This table gives volume per atom, density of states near the Fermi level, formation energy and maximum zone-centre phonon frequency without LO shift for 9 crystals of two elements, all values calculated with PBE in the unnamed code.

```
crystal  structure  volume per atom (Å³)  DOS within 0.2 eV of the Fermi level (states/eV per atom)  formation energy (eV/atom)  max. phonon at Γ, no LO shift (cm⁻¹)
GePb2        I-4m2                36.853                                                        0.3                       0.267                                166.20
Ge2Sn         Pnnm                24.272                                                        0.5                       0.280                                208.89
ZrAg2       I4/mmm                19.221                                                        0.6                      -0.068                                180.16
SiGe2         Pnnm                18.680                                                        0.3                       0.297                                302.13
Zn2Al5        C2/m                16.206                                                        0.4                       0.017                                307.72
Al6Co         C2/m                14.885                                                        0.4                      -0.119                                355.07
NiS      NiAs type                13.382                                                        0.7                      -0.278                                273.38
HfN      NiAs type                11.782                                                        0.3                      -1.631                                633.16
Mn3Ir     P6_3/mmc                11.677                                                        1.1                      -0.171                                290.85
```

The maximum zone-centre phonon frequency without LO shift ranges from 166.20 cm⁻¹ for GePb2 to 633.16 cm⁻¹ for HfN. Maximum zone-centre phonon frequency without LO shift and volume per atom tend to move in opposite directions, a higher maximum zone-centre phonon frequency without LO shift mostly going with a smaller volume per atom.

Al6Co departs from this: its maximum zone-centre phonon frequency without LO shift is higher than that of Mn3Ir (355.07 cm⁻¹ against 290.85 cm⁻¹), yet its volume per atom is larger (14.885 Å³ against 11.677 Å³). The tendency likewise fails for SiGe2 and NiS, since SiGe2 combines the higher maximum zone-centre phonon frequency without LO shift, 302.13 cm⁻¹ against 273.38 cm⁻¹, with a larger volume per atom, 18.680 Å³ against 13.382 Å³.